Below are 8 films with (100) faces with their ionisation energy, electron affinity and minimum direct gap. Each value was computed in SIESTA at the optB88-vdW level. The input structures had been relaxed with PBE first.

```json
[
  {"crystal": "BaLaGaO4(100)", "crystal structure": "I4mm", "film": "4.0 Å", "ionisation energy (eV)": 4.260, "electron affinity (eV)": 1.62, "minimum direct gap (eV)": 2.7},
  {"crystal": "In2SbAs(100)", "crystal structure": "P-4m2", "film": "6.8 Å", "ionisation energy (eV)": 4.713, "electron affinity (eV)": 4.37, "minimum direct gap (eV)": 0.5},
  {"crystal": "HfO2(100)", "crystal structure": "P4_2/nmc", "film": "5.4 Å", "ionisation energy (eV)": 5.018, "electron affinity (eV)": 2.35, "minimum direct gap (eV)": 2.7},
  {"crystal": "SrCaH4(100)", "crystal structure": "Pmn2_1", "film": "3.7 Å", "ionisation energy (eV)": 5.150, "electron affinity (eV)": 1.60, "minimum direct gap (eV)": 3.6},
  {"crystal": "Cd5TeSe4(100)", "crystal structure": "I-4m2", "film": "6.7 Å", "ionisation energy (eV)": 5.491, "electron affinity (eV)": 4.17, "minimum direct gap (eV)": 1.3},
  {"crystal": "Si2CN4(100)", "crystal structure": "Aea2", "film": "8.3 Å", "ionisation energy (eV)": 6.664, "electron affinity (eV)": 3.09, "minimum direct gap (eV)": 3.7},
  {"crystal": "SiGeO4(100)", "crystal structure": "Cmmm", "film": "9.2 Å", "ionisation energy (eV)": 7.948, "electron affinity (eV)": 5.86, "minimum direct gap (eV)": 2.1},
  {"crystal": "HfGeO4(100)", "crystal structure": "Cmmm", "film": "13.1 Å", "ionisation energy (eV)": 8.049, "electron affinity (eV)": 7.19, "minimum direct gap (eV)": 0.9}
]
```

A larger electron affinity usually goes with a smaller minimum direct gap in this table. The trend fails for Si2CN4(100) against BaLaGaO4(100). Electron affinity: 3.09 eV and 1.62 eV. Minimum direct gap: 3.7 eV and 2.7 eV. The minimum direct gap of Si2CN4(100) is larger despite the larger electron affinity. The minimum direct gap spans from 0.5 eV for In2SbAs(100) to 3.7 eV for Si2CN4(100).